For 8 crystals of two elements, we calculated the mean nearest-neighbour distance, density and minimum direct gap with PBEsol+D3, using GPAW. The results are collected in the table below. Unlike the other columns, the mean atomic mass is fixed by the formula and was not calculated.

```
crystal,structure,mean nearest-neighbour distance (Å),mean atomic mass (u),density (g/cm³),minimum direct gap (eV)
BeSe,NiAs type,2.4235,44,5.1,2.463
AlN,wurtzite,1.8891,20,3.3,4.167
AlCl3,C2/m,2.3180,33,2.6,5.047
AlSb,zinc blende,2.6515,74,4.3,1.610
KF,rock salt,2.6340,29,2.6,6.263
InN,rock salt,2.3089,64,8.7,1.074
SiSe2,CdI2 type,2.4566,62,5.0,1.099
ZnTe,wurtzite,2.5965,96,5.9,1.456
```

As a rule, though not without exceptions, the crystals with the larger minimum direct gaps show the lower densities. An example that departs from the trend is BeSe. Its minimum direct gap of 2.463 eV lies above the 1.610 eV of AlSb, yet its density is higher: 5.1 g/cm³ against 4.3 g/cm³.